A computational survey of c-axis product of resistivity and mean free path, formation energy and Drude plasma energy in crystals that contain nitrogen

The following table summarizes calculated c-axis product of resistivity and mean free path, formation energy and Drude plasma energy for 7 crystals that contain nitrogen. The calculations employed PBEsol as implemented in the unnamed plane-wave code.

| crystal | structure | c-axis product of resistivity and mean free path (×10⁻¹⁶ Ω m²) | formation energy (eV/atom) | Drude plasma energy (eV) |
|---|---|---|---|---|
| ScZrN2 | P4/mmm | 10.86 | -2.0560 | 6.7 |
| TaW2N3 | P-62m | 7.17 | -0.6342 | 6.4 |
| Hf2TaC2N | P-3m1 | 16.66 | -1.2482 | 5.9 |
| VW2N3 | P-6m2 | 7.26 | -0.6866 | 5.9 |
| VRuN2 | P-6m2 | 6.50 | -0.2930 | 5.1 |
| Ti2MoCN2 | I4mm | 28.21 | -1.1243 | 6.4 |
| TiNbVN3 | I4mm | 9.65 | -1.3986 | 7.3 |

The data indicate an inverse tendency: where the Drude plasma energy is higher, the formation energy is mostly lower. This tendency is not without exceptions. Although TaW2N3 has the higher Drude plasma energy (6.4 eV against 5.9 eV for Hf2TaC2N), its formation energy of -0.6342 eV/atom is higher than that of Hf2TaC2N, -1.2482 eV/atom.